## Table of crystals of three elements with formation energy, volume per atom and band gap

The table lists formation energy, volume per atom and band gap for 15 crystals of three elements. We compute all values with AM05 in SIESTA 5.4.2.

| crystal | structure | formation energy (eV/atom) | volume per atom (Å³) | band gap (eV) |
|---|---|---|---|---|
| YInAu2 | Heusler | -0.74 | 20.3 | 0.000 |
| MgTi2O5 | Pmmn | -3.02 | 12.1 | 3.017 |
| CuAgS | Pnma | -0.05 | 16.9 | 0.549 |
| SnSiO4 | C222_1 | -2.05 | 15.4 | 2.808 |
| PdPtSe4 | P2/m | -0.28 | 20.5 | 0.000 |
| PbZrO3 | cubic perovskite | -2.48 | 14.3 | 2.304 |
| Ge5SnPb4 | I-4 | 0.21 | 31.9 | 0.000 |
| Li2HgBi | F-43m | -0.27 | 22.0 | 0.000 |
| In4PN3 | P-43m | 0.03 | 18.1 | 0.000 |
| Zn3Cd2O5 | Imm2 | -1.26 | 13.4 | 0.234 |
| Al4As3P | Pmm2 | -0.44 | 22.5 | 1.304 |
| In5AsP4 | R3m | -0.21 | 26.5 | 0.303 |
| Li2CN2 | I4/mmm | -0.67 | 12.4 | 3.937 |
| ZrGeO4 | Cmmm | -2.40 | 11.3 | 1.116 |
| Na6SeC | P-6m2 | 0.15 | 22.9 | 0.000 |

Mean band gap: 1.896 eV for the 5 crystals that contain oxygen, 0.609 eV for all others. The table shows the formation energy mostly running against the band gap: larger band gap, lower formation energy. CuAgS and YInAu2 do not fit the tendency. With the larger band gap (0.549 eV against 0.000 eV), CuAgS still has the higher formation energy (-0.05 eV/atom against -0.74 eV/atom).